Below are the mean nearest-neighbour distance, maximum atomic spin moment and energy above the bulk of 12 single layers, each obtained from an rVV10 calculation in the unnamed code.

| crystal | mean nearest-neighbour distance (Å) | max. spin moment of an atom (μB) | energy above the bulk (J/m²) |
|---|---|---|---|
| MnCrAl2Cl4O4 | 2.0495 | 3.234 | 0.3 |
| PtMoSeS3 | 2.4229 | 0.000 | 0.4 |
| MnPSe3 | 2.3403 | 4.258 | 0.3 |
| NiPS4 | 2.1052 | 0.626 | 0.4 |
| CrCoS2Br2 | 2.3791 | 2.571 | 0.3 |
| Fe2P2Se3S3 | 2.2046 | 3.250 | 0.4 |
| VSnS4 | 2.4440 | 0.759 | 0.4 |
| VPtSnS6 | 2.4217 | 0.994 | 0.4 |
| MnFeCl4 | 2.5097 | 4.346 | 0.3 |
| TiFeI6 | 2.7917 | 3.426 | 0.3 |
| MgTiSnTe4 | 2.8745 | 0.464 | 0.5 |
| MnFePBr | 2.3463 | 2.367 | 0.5 |

The largest maximum atomic spin moment belongs to MnFeCl4, at 4.346 μB. The smallest maximum atomic spin moment belongs to PtMoSeS3, at 0.000 μB. In most cases, the maximum atomic spin moment is smaller where the energy above the bulk is higher. MnFePBr runs against this: its energy above the bulk is higher than that of PtMoSeS3 (0.5 J/m² against 0.4 J/m²), yet its maximum atomic spin moment is larger (2.367 μB against 0.000 μB). The 4 crystals that contain manganese have a mean maximum atomic spin moment of 3.551 μB, the others one of 1.511 μB.